## Crystals of three elements: mean nearest-neighbour distance, density, longitudinal speed of sound and estimated Vickers hardness

This table holds calculated mean nearest-neighbour distance, density, longitudinal speed of sound and estimated Vickers hardness for 12 crystals of three elements. The method was PET-OMAD-S, run in UPET 0.3.1.

```json
[
  {"crystal": "GaIn2Sb3", "structure": "Imm2", "mean nearest-neighbour distance (Å)": 2.71, "density (g/cm³)": 5.67, "longitudinal speed of sound (km/s)": 3.618, "estimated Vickers hardness (GPa)": 3},
  {"crystal": "Al3Sb2As", "structure": "P3m1", "mean nearest-neighbour distance (Å)": 2.56, "density (g/cm³)": 4.10, "longitudinal speed of sound (km/s)": 4.796, "estimated Vickers hardness (GPa)": 4},
  {"crystal": "AlIn3P4", "structure": "P3m1", "mean nearest-neighbour distance (Å)": 2.47, "density (g/cm³)": 4.27, "longitudinal speed of sound (km/s)": 5.114, "estimated Vickers hardness (GPa)": 5},
  {"crystal": "SiGe4Sn", "structure": "C2", "mean nearest-neighbour distance (Å)": 2.47, "density (g/cm³)": 5.66, "longitudinal speed of sound (km/s)": 4.128, "estimated Vickers hardness (GPa)": 5},
  {"crystal": "AlIn2P3", "structure": "P3m1", "mean nearest-neighbour distance (Å)": 2.45, "density (g/cm³)": 4.09, "longitudinal speed of sound (km/s)": 5.293, "estimated Vickers hardness (GPa)": 5},
  {"crystal": "Si4Ge3Sn", "structure": "P-43m", "mean nearest-neighbour distance (Å)": 2.43, "density (g/cm³)": 4.13, "longitudinal speed of sound (km/s)": 5.528, "estimated Vickers hardness (GPa)": 6},
  {"crystal": "Al3InP4", "structure": "P-4m2", "mean nearest-neighbour distance (Å)": 2.39, "density (g/cm³)": 3.07, "longitudinal speed of sound (km/s)": 6.448, "estimated Vickers hardness (GPa)": 6},
  {"crystal": "Si10GeSn", "structure": "Cm", "mean nearest-neighbour distance (Å)": 2.37, "density (g/cm³)": 3.08, "longitudinal speed of sound (km/s)": 6.719, "estimated Vickers hardness (GPa)": 7},
  {"crystal": "GeSn2C", "structure": "P3m1", "mean nearest-neighbour distance (Å)": 2.32, "density (g/cm³)": 6.19, "longitudinal speed of sound (km/s)": 4.304, "estimated Vickers hardness (GPa)": 5},
  {"crystal": "GaBAs2", "structure": "P3m1", "mean nearest-neighbour distance (Å)": 2.20, "density (g/cm³)": 5.34, "longitudinal speed of sound (km/s)": 5.472, "estimated Vickers hardness (GPa)": 8},
  {"crystal": "GaInN2", "structure": "I-42d", "mean nearest-neighbour distance (Å)": 2.01, "density (g/cm³)": 6.63, "longitudinal speed of sound (km/s)": 6.124, "estimated Vickers hardness (GPa)": 11},
  {"crystal": "SiGe3C4", "structure": "P-43m", "mean nearest-neighbour distance (Å)": 1.93, "density (g/cm³)": 5.32, "longitudinal speed of sound (km/s)": 8.530, "estimated Vickers hardness (GPa)": 23}
]
```

On the whole, a crystal with a higher estimated Vickers hardness also has a higher longitudinal speed of sound. This is a tendency, not a law. GaBAs2 and Al3InP4 break the pattern. With 8 GPa against 6 GPa, GaBAs2 has the higher estimated Vickers hardness. Its longitudinal speed of sound of 5.472 km/s is lower than the 6.448 km/s of Al3InP4.